For 7 elemental crystals, the minimum optical phonon frequency and Young's modulus come from calculations with SevenNet-0 in SevenNet 0.13.0. The table collects them.

```
crystal,min. optical phonon at Γ (cm⁻¹),Young's modulus (GPa)
Pt,56.03,128.23
Ti,58.16,25.89
Pd,77.38,120.30
Al,123.06,60.48
Co,134.34,152.78
Ni,140.79,226.61
Fe,140.99,183.94
```

- The Young's modulus ranges from 25.89 GPa for Ti to 226.61 GPa for Ni.
- In general, a higher Young's modulus goes with a higher minimum optical phonon frequency.
- Pt and Al go against this. Pt has a higher Young's modulus (128.23 GPa against 60.48 GPa), yet its minimum optical phonon frequency is lower (56.03 cm⁻¹ against 123.06 cm⁻¹).